Formation energy and density of states near the Fermi level in crystals that contain molybdenum

The following table contains the formation energy and density of states near the Fermi level of 9 crystals that contain molybdenum. None of the values are measured. They were obtained from calculations with PBE in GPAW. The column for mean atomic mass comes from the chemical formula alone and not from the calculations.

```
crystal	structure	formation energy (eV/atom)	mean atomic mass (u)	DOS within 0.2 eV of the Fermi level (states/eV per atom)
Ti2NbMoC4	P2/m	-0.6404	42	0.4
ZrMoPBr	Pmm2	-0.6016	75	0.4
AlMo3	Immm	-0.0967	79	0.8
WMoC	R3m	-0.0794	97	0.5
TiMo5	P4/mmm	-0.0889	88	0.6
TiNiWMo	F-43m	-0.0488	97	1.3
RuMoS5	I4mm	0.1272	51	1.0
ScTaMo2	P2/m	0.0958	104	1.0
AlGaMo6	Pm-3	-0.2036	84	0.5
```

Crystals with a higher density of states near the Fermi level tend to have a higher formation energy as well, although the relation is not strict. The comparison of AlMo3 with WMoC runs against this pattern. Although AlMo3 has a higher density of states near the Fermi level (0.8 states/eV per atom versus 0.5 states/eV per atom), its formation energy of -0.0967 eV/atom is lower than that of WMoC (-0.0794 eV/atom).